For 15 point defects in crystals that contain niobium, we calculated the defect formation energy, density of states near the Fermi level and maximum shift of a host atom using PBE+D3(BJ) as implemented in VASP 6.6.1, and the results are collected here.

| crystal | crystal structure | defect | defect formation energy (eV) | DOS within 0.4 eV of the Fermi level (states/eV per atom) | max. shift of a host atom (Å) |
|---|---|---|---|---|---|
| TaNb3Se8 | P3m1 | Ta interstitial, cell of 37 atoms | -0.90 | 0.501 | 0.175 |
| NbMoS4 | P-6m2 | H interstitial, cell of 25 atoms | -0.46 | 0.267 | 0.037 |
| NbSnSeS3 | P3m1 | Nb interstitial, cell of 25 atoms | -0.31 | 0.538 | 0.229 |
| ScNbSe2S2 | P3m1 | S-on-Se antisite (next to 3 Sc), cell of 24 atoms | -0.13 | 0.701 | 0.066 |
| Ta3NbS8 | C2/m | Nb-on-Ta antisite (site 1 of 2), cell of 24 atoms | 0.02 | 0.451 | 0.009 |
| NbS2 | CdI2 type | S vacancy, +1% biaxial strain in the (0001) plane, cell of 26 atoms | 0.48 | 0.434 | 0.393 |
| NbWSe3S | P3m1 | S interstitial, cell of 25 atoms | 1.92 | 0.297 | 1.202 |
| Nb2PdS3O3 | Cm | O vacancy (site 2 of 3), cell of 26 atoms | 2.91 | 0.161 | 0.290 |
| NbSeS | P6_3mc | S vacancy, cell of 23 atoms | 2.96 | 0.590 | 0.361 |
| NbMoSe4 | P-6m2 | Nb vacancy, cell of 23 atoms | 4.26 | 0.291 | 0.068 |
| NbVSe4 | P-6m2 | Nb vacancy, cell of 23 atoms | 4.37 | 0.538 | 0.070 |
| NbMo3Se8 | Pmm2 | Mo vacancy (site 3 of 3), cell of 23 atoms | 5.25 | 0.638 | 0.049 |
| NbW3Se4S4 | P3m1 | W vacancy (site 3 of 3), cell of 35 atoms | 5.31 | 0.406 | 0.153 |
| NbWS4 | Pmmn | W vacancy, cell of 23 atoms | 5.43 | 0.460 | 0.122 |
| TaNbSeS3 | P3m1 | Nb vacancy, cell of 23 atoms | 5.94 | 0.613 | 0.085 |

We find no clear connection between the density of states near the Fermi level and the maximum shift of a host atom in this set. The mean maximum shift of a host atom comes to 0.492 Å across the 3 crystals that contain tungsten, and to 0.153 Å across the others.

Defect energies are for neutral defects, with atoms exchanged with the pure elements.